Calculations with PET-OMAD-S in UPET gave elastic constant C13, elastic constant C11, volume per atom and bulk modulus for 14 crystals of space group P3m1, as tabulated below.

| crystal | C13 (GPa) | C11 (GPa) | volume per atom (Å³) | bulk modulus (GPa) |
|---|---|---|---|---|
| CdHg3TeS3 | 38.4 | 68.3 | 27.291 | 51.97 |
| Cd3Hg3SeS5 | 41.9 | 77.7 | 25.582 | 57.33 |
| MgZn2TeSe2 | 32.7 | 82.6 | 25.577 | 50.89 |
| MgZnCd2S4 | 43.3 | 86.7 | 22.762 | 61.30 |
| Zn3Te2Se | 30.8 | 91.8 | 26.110 | 52.92 |
| Zn2CdTeS2 | 38.9 | 93.2 | 23.913 | 59.11 |
| In2B2Sb3P | 48.9 | 93.6 | 23.066 | 65.25 |
| GaInAsP3 | 35.5 | 102.5 | 22.440 | 62.01 |
| TiGeSnC | 73.4 | 111.8 | 18.183 | 89.80 |
| SrGaGeH | 25.3 | 120.4 | 18.547 | 48.96 |
| Ag9Au5 | 97.3 | 188.5 | 16.738 | 131.33 |
| Ti3V3Al2C4 | 101.0 | 327.7 | 11.457 | 171.48 |
| Y3Sc2InN6 | 91.3 | 337.5 | 12.926 | 175.43 |
| HfTaWN3 | 304.7 | 466.8 | 10.551 | 333.91 |

The table shows a tendency for elastic constant C11 to be lower where volume per atom is larger. The tendency does not hold for Zn3Te2Se and MgZn2TeSe2. With volume per atom values of 26.110 Å³ and 25.577 Å³, the elastic constant C11 of Zn3Te2Se is higher: 91.8 GPa against 82.6 GPa. Zn2CdTeS2 and MgZnCd2S4 also break the tendency. Zn2CdTeS2 has the larger volume per atom of the two, 23.913 Å³ against 22.762 Å³, but its elastic constant C11 of 93.2 GPa is higher than the 86.7 GPa of MgZnCd2S4. At the top of the volume per atom range is CdHg3TeS3 with 27.291 Å³. At the bottom is HfTaWN3 with 10.551 Å³. Of the crystals, 4 contain tellurium. Their volume per atom averages 25.723 Å³, against 18.225 Å³ for the remainder.